The following table gives calculated density and lattice parameter a for 8 crystals of space group P6/mmm that contain silicon. The calculations used PET-OMat-S and were carried out with UPET. Mean atomic masses are derived from the formulas and do not depend on the calculations.

| crystal | density (g/cm³) | mean atomic mass (u) | a (Å) |
|---|---|---|---|
| YCd3Si2 | 6.1 | 80 | 5.7275 |
| YAg3Si2 | 6.8 | 78 | 5.6257 |
| MgZrIr6Si4 | 12.0 | 115 | 5.4940 |
| Pd6MoSi6 | 7.6 | 69 | 5.4287 |
| LaNi2Si3 | 6.2 | 57 | 5.2201 |
| ZrNi6Si6 | 6.3 | 47 | 4.9264 |
| YSi2 | 4.2 | 48 | 4.1112 |
| LuSi2 | 7.0 | 77 | 4.0856 |

Crystals with a larger lattice parameter a tend to have a higher mean atomic mass as well, although the relation is not strict. The tendency does not hold for LaNi2Si3 and LuSi2. Although the lattice parameter a of LaNi2Si3 is larger (5.2201 Å compared with 4.0856 Å), its mean atomic mass, 57 u, is lower than that of LuSi2, 77 u. Values of the lattice parameter a lie between 4.0856 Å, for LuSi2, and 5.7275 Å, for YCd3Si2.